Table of net spin moment per atom and volume per atom for crystals of space group P4_2/mnm that contain oxygen

The table lists the net spin moment per atom and volume per atom of 8 crystals of space group P4_2/mnm that contain oxygen, calculated with PBE+U in VASP. The listed mean atomic mass derives from composition alone, not from the calculations.

```
crystal     net moment per atom (μB)  mean atomic mass (u)  volume per atom (Å³)
K4Na2Co2O5                     0.000                  30.8                 19.29
K6Co2O5                        0.000                  33.3                 20.38
Cr2RuO6                        0.000                  33.5                 10.53
V2OsO6                         0.490                  43.1                 10.69
Mn2PtO6                        0.667                  44.6                 10.45
V2BiO6                         0.114                  45.2                 11.99
Ta2VO6                         0.000                  56.5                 12.02
Ta2NiO6                        0.222                  57.4                 11.65
```

Cr2RuO6 and Mn2PtO6 have nearly the same volume per atom, 10.53 Å³ and 10.45 Å³, but their net spin moment per atom differs clearly, 0.000 μB against 0.667 μB. In most cases, the larger the volume per atom, the smaller the net spin moment per atom. Exceptions exist. One is V2BiO6, whose volume per atom of 11.99 Å³ is larger than the 10.53 Å³ of Cr2RuO6, while its net spin moment per atom of 0.114 μB is larger than the 0.000 μB of Cr2RuO6.